We calculated the lattice parameter c, bulk modulus and formation energy of 9 crystals of space group I-42m that contain oxygen. The method was PBEsol, and the program was Quantum ESPRESSO. The results are in the table.

```
crystal,c (Å),bulk modulus (GPa),formation energy (eV/atom)
MgZn2CdO4,9.2310,129,-1.6362
CaLi2SiO4,6.4410,98,-2.7730
CaLi2GeO4,6.5692,89,-2.3365
Li3VO4,8.6001,69,-2.4047
Li3BiO4,9.1122,59,-1.5148
Rb3VO8,7.7882,34,-1.3690
Rb2KTaO8,7.7798,33,-1.4878
Rb3TaO8,7.9498,32,-1.4918
Cs3NbO8,8.1652,30,-1.4885
```

The highest bulk modulus belonged to MgZn2CdO4. It came to 129 GPa. The lowest belonged to Cs3NbO8, at 30 GPa. We saw a tendency in the table. Where the bulk modulus was higher, the formation energy was mostly lower. The tendency failed for MgZn2CdO4 and Li3VO4. MgZn2CdO4 had a higher bulk modulus (129 GPa against 69 GPa). But its formation energy of −1.6362 eV/atom was higher than the −2.4047 eV/atom of Li3VO4.